**Volume per atom and Debye temperature of crystals that contain tin, calculated**

Calculated values of volume per atom and Debye temperature follow for 9 crystals that contain tin. Method: PET-OMat-S. Program: UPET.

| crystal | volume per atom (Å³) | elastic Debye temperature (K) |
|---|---|---|
| Sn3PbSe4 (Pm-3m) | 28.409 | 202.73 |
| GeSn (NiAs type) | 25.369 | 153.28 |
| In4Ni5Sn (Cm) | 16.989 | 226.92 |
| CuAgPdSn (P2_1) | 16.716 | 223.40 |
| ScTaSn2 (Pmn2_1) | 22.059 | 213.82 |
| Ni2Cu3AgSn2 (R3m) | 14.668 | 194.41 |
| CaSn3 (Cu3Au type) | 27.193 | 164.26 |
| SnPb3Se4 (Cmmm) | 29.484 | 187.52 |
| Ge7Sn5 (R3) | 28.960 | 256.46 |

There is no clear trend between the volume per atom and the Debye temperature here. With 28.409 Å³ and 28.960 Å³, Sn3PbSe4 and Ge7Sn5 match in volume per atom. In Debye temperature they differ, at 202.73 K and 256.46 K.